# Calculated ionisation energy, minimum direct gap and electron affinity for single layers

For 9 single layers, the ionisation energy, minimum direct gap and electron affinity were calculated at the LDA level in VASP 6.6.1. The results are tabulated below. The geometries used were taken from prior relaxations with PBEsol.

| crystal | ionisation energy (eV) | minimum direct gap (eV) | electron affinity (eV) |
|---|---|---|---|
| GeSnSe4 | 5.91 | 0.309 | 5.8 |
| BiSbTe3 | 5.32 | 1.014 | 4.6 |
| ZrHf2SnS8 | 6.63 | 1.123 | 5.8 |
| InCl3 | 8.30 | 3.870 | 4.5 |
| BiSbSe3 | 5.76 | 1.018 | 5.2 |
| GaSe | 5.71 | 1.916 | 3.9 |
| BiSbS3 | 6.08 | 1.215 | 5.4 |
| NaSbBr4 | 6.89 | 2.133 | 5.0 |
| SnPHO3 | 6.28 | 4.061 | 2.3 |

Crystals with a larger minimum direct gap generally had a smaller electron affinity. BiSbS3 and BiSbTe3 went against this trend. BiSbS3 had the larger minimum direct gap of the two (1.215 eV against 1.014 eV), yet its electron affinity was larger: 5.4 eV against 4.6 eV.

The 3 crystals that contain selenium had a mean minimum direct gap of 1.081 eV, the others one of 2.236 eV. The largest minimum direct gap in the table belonged to SnPHO3, at 4.061 eV, and the smallest to GeSnSe4, at 0.309 eV.